## Lutetium vacancies in crystals that contain oxygen: maximum shift of a host atom, outward shift of the neighbours and defect formation energy

The table below lists the maximum shift of a host atom, outward shift of the neighbours and defect formation energy of 6 lutetium vacancies in crystals that contain oxygen. All values were calculated with PBEsol in VASP.

| crystal | crystal structure | defect | max. shift of a host atom (Å) | mean outward shift of neighbours (Å) | defect formation energy (eV) |
|---|---|---|---|---|---|
| LaLuCO | R3m | Lu vacancy, cell of 27 atoms | 0.4 | 0.364 | 5.762 |
| LaLuO3 | P-3m1 | Lu vacancy, cell of 29 atoms | 0.4 | 0.211 | 12.326 |
| LuTaO4 | P2/c | Lu vacancy, cell of 23 atoms | 0.8 | 0.258 | 13.541 |
| LuNbO4 | P2/c | Lu vacancy, cell of 23 atoms | 0.3 | 0.178 | 14.335 |
| Lu2TaNbO8 | P2 | Lu vacancy (site 2 of 2), cell of 23 atoms | 0.3 | 0.170 | 14.569 |
| LuPO4 | I4_1/amd | Lu vacancy, cell of 35 atoms | 0.1 | 0.072 | 15.347 |

- No crystal here exceeds the Lu vacancy in LuPO4 in defect formation energy, which reaches 15.347 eV, and none falls below the Lu vacancy in LaLuCO, which comes to 5.762 eV.
- The outward shift of the neighbours and the defect formation energy move mostly in opposite directions: a larger outward shift of the neighbours usually goes with a lower defect formation energy.
- The tendency does not hold for the Lu vacancy in LuTaO4 compared with the Lu vacancy in LaLuO3. With 0.258 Å its outward shift of the neighbours is larger than the 0.211 Å of the Lu vacancy in LaLuO3, while its defect formation energy of 13.541 eV is higher than 12.326 eV.